Calculations with WC in SIESTA 5.4.2 give the ionisation energy, electron affinity and minimum direct gap for each of the 6 films that contain sulfur in the table. The geometry of each crystal was taken from a previous relaxation with r2SCAN.

<table>
<tr><th>crystal</th><th>crystal structure</th><th>film</th><th>ionisation energy (eV)</th><th>electron affinity (eV)</th><th>minimum direct gap (eV)</th></tr>
<tr><td>BaS(11-20)</td><td>NiAs type</td><td>10.9 Å</td><td>3.58</td><td>1.9</td><td>1.64</td></tr>
<tr><td>Mg2SnS3(10-10)</td><td>P-3m1</td><td>9.8 Å</td><td>4.13</td><td>3.0</td><td>1.11</td></tr>
<tr><td>ZnIn4P4S(11-20)</td><td>R3m</td><td>8.2 Å</td><td>5.25</td><td>3.8</td><td>1.40</td></tr>
<tr><td>TaAgS3(110)</td><td>Cmcm</td><td>6.5 Å</td><td>5.48</td><td>5.1</td><td>0.56</td></tr>
<tr><td>Cd6TeS5(100)</td><td>C2</td><td>12.6 Å</td><td>5.58</td><td>4.2</td><td>1.38</td></tr>
<tr><td>MgCd2S3(100)</td><td>Pmn2_1</td><td>8.2 Å</td><td>6.19</td><td>3.9</td><td>2.30</td></tr>
</table>

As a tendency, a larger electron affinity goes with a higher ionisation energy. A few crystals may depart from it. An exception can be seen in TaAgS3(110) and MgCd2S3(100). With an electron affinity of 5.1 eV against 3.9 eV, TaAgS3(110) has the larger electron affinity, and still its ionisation energy is lower: 5.48 eV against 6.19 eV for MgCd2S3(100). The largest electron affinity belongs to TaAgS3(110), at 5.1 eV. The smallest electron affinity belongs to BaS(11-20), at 1.9 eV.